Below are change in volume per atom and substitution energy of 16 sulfur-doped crystals. All values come from MACE-MPA-0+D3(BJ) calculations run in MACE.

```
crystal,crystal structure,defect,change in volume (%),substitution energy (eV)
SiC,R3m,"S-doped, cell of 70 atoms",1.43,1.42
Ba2LaNbO6,C2/m,"S-doped, cell of 40 atoms",2.53,2.94
Zr3GeO8,I-42m,"S-doped, cell of 24 atoms",5.40,4.12
MgZn2O3,Pmm2,"S-doped, cell of 48 atoms",2.03,2.70
Ca2Ga2O5,Ima2,"S-doped, cell of 36 atoms",4.78,3.69
SbSeI,Pnma,"S-doped, cell of 24 atoms",-0.75,-0.12
Sc3AlN4,I4/mmm,"S-doped, cell of 32 atoms",3.90,1.30
Sb2TeSe2,R3m,"S-doped, cell of 35 atoms",-0.85,-0.17
Sr3P4,Fdd2,"S-doped, cell of 28 atoms",0.41,-0.85
GaIn3TeSe3,P3m1,"S-doped, cell of 32 atoms",-1.23,-0.78
ZrI2Cl2,P2/c,"S-doped, cell of 30 atoms",-1.55,1.44
AlSe,P-6m2,"S-doped, cell of 32 atoms",-0.67,-0.39
Ga2InAsP2,I-4m2,"S-doped, cell of 30 atoms",-0.65,-0.54
InSe,R3m,"S-doped, cell of 28 atoms",-0.83,-0.19
Cd3TeSe2,P3m1,"S-doped, cell of 54 atoms",-0.48,-0.09
LiNbO3,R3c,"S-doped, cell of 40 atoms",2.62,3.42
```

Of all entries, S-doped Zr3GeO8 has the highest substitution energy at 4.12 eV, while S-doped Sr3P4 has the lowest at -0.85 eV. Crystals with a higher substitution energy mostly have a larger change in volume per atom. The comparison between S-doped ZrI2Cl2 and S-doped Sr3P4 breaks the pattern. The substitution energy is 1.44 eV for S-doped ZrI2Cl2 and -0.85 eV for S-doped Sr3P4, but the change in volume per atom of S-doped ZrI2Cl2, -1.55 %, is smaller than the 0.41 % found for S-doped Sr3P4. For each defect: neutral charge, atoms added or removed via the pure elements.